We calculated the mean nearest-neighbour distances of 12 crystals that contain lutetium with LDA, using GPAW 26.7.0, and collected the results in the table. The formula alone determines the mean atomic mass, so that column is not a result of the calculations.

\begin{tabular}{lrr}
\hline
crystal & mean atomic mass (u) & mean nearest-neighbour distance (Å) \\
\hline
LuYN2 (P4/mmm) & 73 & 2.3682 \\
LuTlTe2 (R-3m) & 159 & 3.0608 \\
LuPd2Sb (Heusler) & 127 & 2.8493 \\
LuNi2 (cubic Laves) & 97 & 2.5710 \\
LuNiBi (half-Heusler) & 148 & 2.6972 \\
LuZn3As2P (P-6m2) & 79 & 2.3544 \\
LuB2C2 (P4/mbm) & 44 & 1.7163 \\
RbLuO2 (R-3m) & 73 & 2.2941 \\
LuMo6S8 (R-3) & 67 & 2.4001 \\
LuN (rock salt) & 94 & 2.3298 \\
LuRh2 (cubic Laves) & 127 & 2.7346 \\
LuAsO4 (I4\_1/amd) & 52 & 1.7850 \\
\hline
\end{tabular}

In most cases a crystal with a higher mean atomic mass than another also has a larger mean nearest-neighbour distance. An exception is LuN: its mean atomic mass is higher than that of LuMo6S8 (94 u against 67 u), yet its mean nearest-neighbour distance is smaller (2.3298 Å against 2.4001 Å). The largest mean nearest-neighbour distance in the table belongs to LuTlTe2 (3.0608 Å), the smallest to LuB2C2 (1.7163 Å).